## Calculated work function, surface energy and density of states near the Fermi level for films with (100) faces

We calculated the work function, surface energy and density of states near the Fermi level of 10 films with (100) faces with r2SCAN. The calculations were run in VASP, and the results are collected in the table below.

```
crystal         crystal structure    film  work function (eV)  surface energy (J/m²)  DOS within 0.2 eV of the Fermi level (states/eV per atom)
V3B2(100)                  P4/mbm   5.7 Å                4.07                   4.14                                                      0.822
Ta8Pd(100)                 I4/mmm  14.4 Å                3.93                   3.30                                                      0.927
V2In(100)                  I4/mmm   6.3 Å                3.61                   2.20                                                      1.233
NiIrSi2(100)               Pmn2_1   6.9 Å                4.95                   2.18                                                      0.484
Al3Cu3Ru4(100)               C2/m  21.8 Å                4.03                   1.47                                                      0.704
CrO2(100)                P4_2/mnm   8.8 Å                6.59                   1.32                                                      0.334
RuSn2(100)                 I4/mcm   9.5 Å                4.40                   1.16                                                      0.730
ThSb2(100)                 P4/nmm  10.9 Å                4.17                   1.07                                                      0.483
VO2(100)                 P4_2/mnm   9.1 Å                5.96                   0.75                                                      0.369
Si7C(100)                    C2/m   3.7 Å                4.81                   0.54                                                      0.400
```

Among these crystals the density of states near the Fermi level is highest for V2In(100) and lowest for CrO2(100), with values of 1.233 states/eV per atom and 0.334 states/eV per atom. Broadly, the work function moves against the density of states near the Fermi level: a higher density of states near the Fermi level mostly goes with a smaller work function. One exception is V3B2(100). Its density of states near the Fermi level is higher than that of Al3Cu3Ru4(100) (0.822 states/eV per atom against 0.704 states/eV per atom), yet its work function is larger (4.07 eV against 4.03 eV).